The table below lists the maximum atomic spin moment and maximum gap near the Fermi level of 13 point defects in crystals that contain oxygen, all calculated with WC in GPAW 26.7.0. The structures used here come from an earlier relaxation with PBEsol, a different method from the one used for the values.

```
crystal    crystal structure                                                                defect  max. spin moment of an atom (μB)  max. gap near the Fermi level (eV)
LiTaO3                  Cmcm                                            Mo-doped, cell of 30 atoms                               0.8                               2.236
KLiTa2O6                  C2                            Ta vacancy (site 2 of 2), cell of 29 atoms                               0.3                               2.833
Li2H2SeO5               P2_1                                                                 10% N                               0.3                               2.515
SiO2                  P3_221                                                               16.7% N                               0.3                               4.258
TiO2                    Pbcn                                             N-doped, cell of 24 atoms                               0.3                               1.399
AlInO3                   R32                                                               16.7% N                               0.3                               1.326
LiAlO2                  R-3m  P-doped, −0.75% biaxial strain in the (0001) plane, cell of 28 atoms                               0.3                               4.197
Si2N2O                Cmc2_1                                             S-doped, cell of 30 atoms                               0.2                               2.749
HfO2                  P2_1/c                                                               12.5% N                               0.2                               3.068
AlGaO3                   R32                                            Hg-doped, cell of 40 atoms                               0.2                               2.684
NaCoO2                  R-3m                                          Na vacancy, cell of 27 atoms                               0.1                               0.806
SiGeO4                C222_1                                            Ga-doped, cell of 24 atoms                               0.1                               4.279
ScZnGaO4                 R3m                                            Cd-doped, cell of 28 atoms                               0.1                               1.998
```

In this table, the maximum atomic spin moment does not rise or fall in any consistent way with the maximum gap near the Fermi level. No crystal in the table has a maximum gap near the Fermi level above that of Ga-doped SiGeO4, which comes to 4.279 eV, and none falls below that of the Na vacancy in NaCoO2, at 0.806 eV.